### Computed surface energy, ionisation energy, electron affinity and band gap of films that contain zinc

The table lists surface energy, ionisation energy, electron affinity and band gap for 11 films that contain zinc, all calculated with r2SCAN in VASP 6.6.1.

```
crystal           crystal structure    film  surface energy (J/m²)  ionisation energy (eV)  electron affinity (eV)  band gap (eV)
MgZnSe2(10-10)                 R-3m   4.4 Å                    0.4                    4.57                     4.3          0.282
Zn2BeTeS2(010)                 Imm2   5.9 Å                    0.5                    5.07                     3.8          1.266
ZnAsS(010)                     Pnma   3.7 Å                    0.3                    5.19                     4.0          1.234
ZnTe(110)               zinc blende  17.5 Å                    0.3                    5.41                     3.3          2.066
ZnHg2TeS2(100)                 Imm2   6.4 Å                    0.3                    5.75                     4.2          1.517
ZnCdTe2(11-20)                 P3m1   4.4 Å                    0.2                    5.85                     3.0          2.874
ZnCd2Se2S(100)                I-4m2   4.2 Å                    0.3                    5.94                     3.6          2.376
ZnIn2Se4(101)                 I-42m  15.3 Å                    0.5                    6.06                     4.7          1.317
La2ZnNiO6(11-20)                R-3   5.5 Å                    1.2                    6.31                     5.8          0.549
CdZnS2(110)                   I-42d   4.0 Å                    0.4                    6.32                     3.5          2.825
Zn2AgBO4(100)                 I-42m  11.8 Å                    1.5                    6.63                     5.6          1.048
```

Range of band gap: from 0.282 eV for MgZnSe2(10-10) up to 2.874 eV for ZnCdTe2(11-20). Set side by side, electron affinity and band gap mostly run against each other, a larger electron affinity going with a smaller band gap. An exception is ZnHg2TeS2(100) against Zn2BeTeS2(010). Its electron affinity is larger (4.2 eV against 3.8 eV), yet its band gap is larger (1.517 eV against 1.266 eV). Averaged over the 3 crystals that contain cadmium, the band gap is 2.692 eV. The remaining crystals average 1.160 eV.